### Table of work function and density of states near the Fermi level for films that contain tantalum

For 9 films that contain tantalum the work function and density of states near the Fermi level were computed with PBEsol, using Quantum ESPRESSO 7.5, and the results are listed below.

| crystal | crystal structure | film | work function (eV) | DOS within 0.2 eV of the Fermi level (states/eV per atom) |
|---|---|---|---|---|
| TaMo(010) | – | 14 Å, Ta at the surface | 4.748 | 0.766 |
| HfTaO4(101) | P4/mmm | 8.6 Å | 3.303 | 0.696 |
| Ta2NbGe6(001) | C222 | 20.3 Å | 4.416 | 0.571 |
| TaNb2N3(010) | Amm2 | 7.3 Å | 4.231 | 0.546 |
| Ta2Nb2CN3(10-10) | – | 10 Å, C at the surface | 4.625 | 0.376 |
| Ta3Nb2N5(11-20) | – | 7 Å, Nb at the surface | 4.066 | 0.540 |
| Ta2Be(101) | I4/mcm | 3.8 Å | 4.206 | 1.044 |
| ZrTaN(100) | P4/nmm | 6.2 Å | 3.859 | 1.043 |
| TaWMo(110) | – | 9 Å, Ta at the surface | 4.809 | 0.751 |

The density of states near the Fermi level does not say much about the work function here. The two do not follow any clear pattern. The largest work function in the table belongs to TaWMo(110) (4.809 eV), and the smallest to HfTaO4(101) (3.303 eV).